# Results for crystals of two elements: elastic constant C13, Young's modulus and density

The table below lists the elastic constant C13, Young's modulus and density of 10 crystals of two elements, as calculated with rev-vdW-DF2 in CP2K.

| crystal | structure | C13 (GPa) | Young's modulus (GPa) | density (g/cm³) |
|---|---|---|---|---|
| InTe | P6_3/mmc | 9.60 | 29.91 | 5.4 |
| InS | P6_3/mmc | 15.20 | 40.70 | 4.5 |
| GeSn | R-3m | 24.16 | 51.55 | 5.2 |
| GeSe | R3m | 25.04 | 63.63 | 5.3 |
| IrPb | NiAs type | 120.81 | 104.87 | 14.9 |
| NbAs | I4_1md | 110.50 | 222.19 | 7.8 |
| TaAs | I4_1md | 122.31 | 231.70 | 12.1 |
| WO3 | P4/nmm | 93.86 | 245.97 | 6.9 |
| WO2 | rutile | 161.31 | 388.88 | 10.8 |
| ScB2 | P6/mmm | 71.07 | 439.68 | 3.7 |

Among all entries, ScB2 shows the highest Young's modulus and InTe the lowest Young's modulus, with values of 439.68 GPa and 29.91 GPa respectively. For most pairs of crystals in the table, the one whose Young's modulus is higher also has the higher elastic constant C13. The comparison between ScB2 and IrPb departs from this pattern, since ScB2 has the higher Young's modulus, 439.68 GPa against 104.87 GPa, while its elastic constant C13 is lower, 71.07 GPa against 120.81 GPa.